**Calculated mean nearest-neighbour distance and band gap of films with (010) faces that contain bismuth**

All mean nearest-neighbour distance and band gap values in the following table come from PBEsol calculations in VASP 6.6.1. The table covers 7 films with (010) faces that contain bismuth.

\begin{tabular}{lrrrr}
\hline
crystal & crystal structure & film & mean nearest-neighbour distance (Å) & band gap (eV) \\
\hline
BaSrBi(010) & Imm2 & 10.4 Å & 3.429 & 0.00 \\
InPb2Bi3(010) & – & 13 Å, In at the surface & 3.256 & 0.00 \\
CaBi2(010) & Cmcm & 8.4 Å & 3.250 & 0.00 \\
Mg2Bi(010) & Amm2 & 3.5 Å & 2.924 & 0.00 \\
AuPdSn4Bi4(010) & – & 12 Å, Bi at the surface & 2.831 & 0.00 \\
Al3InBi3As(010) & Cm & 6.6 Å & 2.639 & 0.00 \\
GaNi2Bi(010) & Pmc2\_1 & 18.0 Å & 2.432 & 0.00 \\
\hline
\end{tabular}

Mean nearest-neighbour distance does not follow band gap here in any way I can make out.